The table lists the change in volume per atom and distance to the site's neighbours of 11 point defects in crystals that contain molybdenum, calculated with rev-vdW-DF2 in VASP.

```
crystal     crystal structure                      defect  change in volume (%)  mean distance to neighbours (Å)
WMo3S8                   Imm2  Fe-doped, cell of 24 atoms                −0.632                            2.340
NbMoSe4                 P-6m2   S-doped, cell of 24 atoms                −0.750                            2.453
WMoTeS3                  P3m1   P-doped, cell of 24 atoms                −0.850                            2.454
Nb2WMoS8                 Pmm2  Ta-doped, cell of 24 atoms                 0.185                            2.455
TaMo3Se4S4               P3m1                    8.33% As                −0.534                            2.552
ReMo3S8                  Pmm2                    3.12% As                 0.610                            2.555
Mo2Te2SeS                P3m1  In-doped, cell of 24 atoms                 3.061                            2.784
MoSnSe4                 P-6m2  Bi-doped, cell of 24 atoms                 1.510                            2.847
WMoTe4                  P-6m2  Sc-doped, cell of 24 atoms                 1.514                            2.848
WMoSe4                   Pmmn                    6.25% Bi                 2.278                            2.875
TaMoTe2Se2              P-6m2  Bi-doped, cell of 24 atoms                −0.242                            2.915
```

In-doped Mo2Te2SeS has the largest change in volume per atom in the table (3.061 %), and P-doped WMoTeS3 the smallest change in volume per atom (−0.850 %). Across the table, change in volume per atom and distance to the site's neighbours tend to increase together: crystals with a larger change in volume per atom mostly have a larger distance to the site's neighbours. The tendency does not hold for In-doped Mo2Te2SeS relative to Bi-doped TaMoTe2Se2: with 3.061 % against −0.242 %, In-doped Mo2Te2SeS has the larger change in volume per atom, but its distance to the site's neighbours of 2.784 Å is smaller than that of Bi-doped TaMoTe2Se2, 2.915 Å.